# Density and mean nearest-neighbour distance of crystals of space group Cmm2 that contain oxygen

For 7 crystals of space group Cmm2 that contain oxygen I calculated density and mean nearest-neighbour distance with PET-MAD-S 1.6. The runs were done in UPET, and the results are in the table. Mean atomic mass is fixed by composition and is listed for reference, not as a result.

| crystal | density (g/cm³) | mean nearest-neighbour distance (Å) | mean atomic mass (u) |
|---|---|---|---|
| ZrSiGe2O8 | 5.5 | 1.849 | 32.7 |
| Ta2MoO8 | 6.4 | 1.865 | 53.3 |
| Zr2SiGeO8 | 5.4 | 1.870 | 34.3 |
| SiGePb2O8 | 8.0 | 1.889 | 53.6 |
| Ti2GeSnO8 | 5.4 | 1.929 | 34.6 |
| ZrHfTi2O8 | 5.9 | 1.974 | 41.1 |
| Nb2GeSnO8 | 5.7 | 1.978 | 42.1 |

There is a positive tendency between density and mean atomic mass. Where the density is higher, the mean atomic mass is mostly higher too. The tendency breaks for ZrSiGe2O8 and Ti2GeSnO8. Although the density of ZrSiGe2O8 (5.5 g/cm³) is higher than that of Ti2GeSnO8 (5.4 g/cm³), the mean atomic mass of ZrSiGe2O8 (32.7 u) is lower than that of Ti2GeSnO8 (34.6 u). Whether every crystal listed can be made is not something these calculations tell you. Some are known only as calculated structures.